### Computed values of entropy at 298 K and mean nearest-neighbour distance, crystals that contain platinum

This table holds the calculated entropy at 298 K and mean nearest-neighbour distance of 13 crystals that contain platinum. The calculations were done in UPET 0.3.1 at the PET-OMAD-S level.

\begin{tabular}{lrrr}
\hline
crystal & structure & entropy at 298 K (J/(K·mol of atoms)) & mean nearest-neighbour distance (Å) \\
\hline
Al2CuPt & P2/m & 32.1 & 2.607 \\
ScPtSb & half-Heusler & 35.2 & 2.733 \\
Sc3Au2Pt & P-3m1 & 44.7 & 2.835 \\
TiPtSn & half-Heusler & 33.9 & 2.664 \\
AgPt & P4/mmm & 39.9 & 2.756 \\
LiGa2Pt & Heusler & 34.2 & 2.635 \\
Hg2Pt & P4/mmm & 50.9 & 2.775 \\
Au3Pt & Cu3Au type & 44.9 & 2.850 \\
YPtBi & half-Heusler & 42.1 & 2.878 \\
Li2GaPt & F-43m & 28.6 & 2.593 \\
TaPt & P4/mmm & 38.3 & 2.791 \\
Al3PtRhIr & P4mm & 30.0 & 2.593 \\
Ga3Pt2 & P-3m1 & 40.0 & 2.525 \\
\hline
\end{tabular}

In most cases, the crystal with the higher entropy at 298 K also has the larger mean nearest-neighbour distance. This does not hold for Ga3Pt2 and TiPtSn. The entropy at 298 K of Ga3Pt2 is higher (40.0 J/(K·mol of atoms) against 33.9 J/(K·mol of atoms)), but its mean nearest-neighbour distance of 2.525 Å is smaller than the 2.664 Å of TiPtSn. The largest mean nearest-neighbour distance in the table belongs to YPtBi, with 2.878 Å, and the smallest to Ga3Pt2, with 2.525 Å.